Table of formation energy, volume per atom and minimum direct gap for crystals that contain barium

The table lists the formation energy, volume per atom and minimum direct gap of 12 crystals that contain barium, all calculated with PBE in CP2K. These calculations do not show which of the crystals can actually be made, and some are known only on paper.

| crystal | formation energy (eV/atom) | volume per atom (Å³) | minimum direct gap (eV) |
|---|---|---|---|
| BaTiS3 (R3m) | −1.63 | 23.00 | 1.2 |
| BaSrO2 (P4/mmm) | −2.56 | 20.33 | 2.4 |
| Ba4NbInO8 (C2/m) | −2.58 | 17.40 | 2.9 |
| Ba2HfO4 (I4/mmm) | −3.20 | 17.15 | 3.7 |
| Ba2HfPbO6 (Fm-3m) | −2.55 | 15.68 | 1.7 |
| Ba2ZrSnO6 (Fm-3m) | −2.71 | 15.12 | 3.5 |
| BaHfMoO6 (F-43m) | −2.70 | 14.61 | 1.3 |
| Ba3ZrTi2O9 (P4/mmm) | −3.14 | 13.95 | 1.9 |
| BaCaHf2O6 (I-42m) | −3.39 | 13.93 | 4.2 |
| BaSrTiSnO6 (Pmmm) | −2.57 | 13.66 | 2.5 |
| BaTi2SnO6 (Amm2) | −2.67 | 13.53 | 2.5 |
| BaTi2O5 (C2) | −3.10 | 13.26 | 2.7 |

Where the formation energy is higher, the minimum direct gap tends to be smaller. Compare Ba4NbInO8 and Ba3ZrTi2O9. The formation energy of Ba4NbInO8 is higher, −2.58 eV/atom against −3.14 eV/atom, but its minimum direct gap is larger: 2.9 eV against 1.9 eV. We find a further counterexample in BaSrO2 and BaHfMoO6. The formation energy of BaSrO2 is higher (−2.56 eV/atom compared with −2.70 eV/atom), but the minimum direct gap of BaSrO2 is larger than that of BaHfMoO6, at 2.4 eV against 1.3 eV. A similar formation energy does not guarantee a similar minimum direct gap: Ba2ZrSnO6 and BaHfMoO6 give −2.71 eV/atom and −2.70 eV/atom, but 3.5 eV and 1.3 eV.